For this entry we calculated the gap between filled and empty levels and maximum atomic spin moment of 9 hydrogen interstitials, using HSE06 as implemented in VASP. The atomic positions and cell shapes used here were obtained earlier with PBEsol.

| crystal | crystal structure | defect | gap between filled and empty levels (eV) | max. spin moment of an atom (μB) |
|---|---|---|---|---|
| ZnTe | zinc blende | H interstitial, cell of 33 atoms | 0.082 | 0.12 |
| Y2O3 | P-3m1 | H interstitial, cell of 31 atoms | 0.000 | 0.20 |
| Cs2Se | Pnma | H interstitial, cell of 25 atoms | 1.335 | 0.20 |
| MgZnSe2 | P3m1 | H interstitial, cell of 37 atoms | 1.570 | 0.28 |
| RbLiSe | P4/nmm | H interstitial, cell of 25 atoms | 0.886 | 0.31 |
| Na5BrCl4 | R-3m | H interstitial, cell of 31 atoms | 3.118 | 0.33 |
| RbBr | rock salt | H interstitial, cell of 33 atoms | 3.765 | 0.36 |
| BN | wurtzite | H interstitial, cell of 37 atoms | 2.634 | 0.36 |
| SiO2 | P4_12_12 | H interstitial, cell of 25 atoms | 5.383 | 0.39 |

Where the maximum atomic spin moment is larger, the gap between filled and empty levels is usually larger too. An exception to watch for is the H interstitial in Y2O3. Its maximum atomic spin moment of 0.20 μB is above the 0.12 μB of the H interstitial in ZnTe, and still its gap between filled and empty levels (0.000 eV) is smaller than that of the H interstitial in ZnTe (0.082 eV).